# Worked example: effective hole mass, volume per atom and band gap of crystals that contain cadmium

Using VASP at the PBEsol level, we computed the effective hole mass, volume per atom and band gap of 10 crystals that contain cadmium. The table collects these results.

| crystal | hole mass (mₑ) | volume per atom (Å³) | band gap (eV) |
|---|---|---|---|
| ZrCdO3 (R32) | 1.536 | 13.222 | 2.4 |
| Be4CdSe3S2 (I-4m2) | 0.711 | 17.641 | 2.0 |
| Be5CdSe6 (P3m1) | 0.517 | 18.551 | 1.4 |
| Zn5CdSe4S2 (R3) | 0.287 | 22.198 | 1.2 |
| Mg2BeCd2HgTe6 (Pm) | 0.229 | 31.695 | 1.1 |
| CdPb2Te2Se (P3m1) | 0.512 | 38.993 | 0.8 |
| Zn2Cd2TeSeS2 (Fmm2) | 0.214 | 24.785 | 0.7 |
| AlGa2Cd3As3Se3 (Cm) | 0.101 | 25.195 | 0.5 |
| CdPb3Se2S2 (R3m) | 0.251 | 25.420 | 0.4 |
| Cd4Sn2Te3Se3 (P3m1) | 0.315 | 33.889 | 0.3 |

In most cases, the crystal with the larger volume per atom has the smaller band gap. Compare CdPb2Te2Se with CdPb3Se2S2. Although CdPb2Te2Se has the larger volume per atom of the two (38.993 Å³ against 25.420 Å³), its band gap of 0.8 eV is larger than the 0.4 eV of CdPb3Se2S2.